Listed here are 13 crystals of space group P6_3/mmc that contain germanium together with their maximum zone-centre phonon frequency without LO shift, minimum optical phonon frequency and mean nearest-neighbour distance. The values were computed with PET-OMat-S in UPET.

| crystal | max. phonon at Γ, no LO shift (cm⁻¹) | min. optical phonon at Γ (cm⁻¹) | mean nearest-neighbour distance (Å) |
|---|---|---|---|
| NiRuGe | 265 | -107.1 | 2.4810 |
| SiGe | 459 | 64.8 | 2.3916 |
| Be3GeC2 | 806 | -279.5 | 1.9788 |
| GaGeN2 | 795 | 53.9 | 1.8751 |
| Ga2GeC | 387 | 10.1 | 2.3389 |
| CrNiGe | 293 | 55.3 | 2.4569 |
| MnPtGe | 223 | -57.0 | 2.6155 |
| YMgGe | 304 | 55.3 | 2.8494 |
| Nb2GeC | 598 | 91.5 | 2.3508 |
| TaGe | 285 | 43.6 | 2.5619 |
| NiSiGe | 285 | -126.3 | 2.5446 |
| NiPtGe | 240 | 14.5 | 2.5392 |
| La2Ge | 149 | 55.2 | 3.2042 |

The mean nearest-neighbour distance ranges from 1.8751 Å for GaGeN2 to 3.2042 Å for La2Ge. A larger mean nearest-neighbour distance mostly goes together with a lower maximum zone-centre phonon frequency without LO shift in this table. Compared with NiRuGe, YMgGe has a larger mean nearest-neighbour distance, 2.8494 Å against 2.4810 Å. Its maximum zone-centre phonon frequency without LO shift, however, is higher: 304 cm⁻¹ against 265 cm⁻¹.

In the table below, a negative phonon frequency denotes an imaginary frequency. Such a value indicates that the structure is not stable in this form.